Maximum shift of a host atom, outward shift of the neighbours and defect formation energy computed for a set of point defects in crystals that contain nitrogen

For 10 point defects in crystals that contain nitrogen, the maximum shift of a host atom, outward shift of the neighbours and defect formation energy were calculated with SevenNet-l3i5 using SevenNet, and the results are given below.

```
crystal     crystal structure                                             defect  max. shift of a host atom (Å)  mean outward shift of neighbours (Å)  defect formation energy (eV)
Si2GeN4                    Pm         Si vacancy (site 4 of 4), cell of 27 atoms                            0.9                                   0.4                        10.135
Si2Ge3SnN8                 C2         Ge vacancy (site 1 of 2), cell of 27 atoms                            0.2                                   0.1                         8.017
GaAlN2                   P3m1         Ga vacancy (site 1 of 2), cell of 31 atoms                            0.2                                   0.2                         7.176
ScGaN2                   Imma         Ga vacancy (site 1 of 2), cell of 31 atoms                            0.3                                   0.1                         3.919
InAlN2                   R-3m                In-on-Al antisite, cell of 28 atoms                            0.1                                   0.1                         3.264
LiGe2N3                Cmc2_1          N vacancy (3-fold site), cell of 35 atoms                            0.2                                  -0.2                         2.160
CaCN2                    R-3m                  N-on-C antisite, cell of 32 atoms                            0.1                                   0.0                         1.667
Ti2CN                   P-3m1          C vacancy (site 2 of 2), cell of 47 atoms                            0.1                                   0.1                         0.910
MoN                    P6_3mc         Mo vacancy (site 2 of 2), cell of 31 atoms                            0.2                                   0.0                         0.300
SiGe5N8                    Pm  Si-on-Ge antisite (site 5 of 5), cell of 28 atoms                            0.1                                  -0.1                        -2.346
```

- A larger outward shift of the neighbours generally went together with a higher defect formation energy.
- The Mo vacancy in MoN was an exception when compared with the N vacancy in LiGe2N3. Its outward shift of the neighbours was larger, 0.0 Å against -0.2 Å, and yet its defect formation energy was lower, 0.300 eV against 2.160 eV.
- The Si vacancy in Si2GeN4 had the highest defect formation energy in the table (10.135 eV), and the Si-on-Ge antisite in SiGe5N8 had the lowest defect formation energy (-2.346 eV).

The pure elements served as the reservoir for exchanged atoms, and the defects were neutral.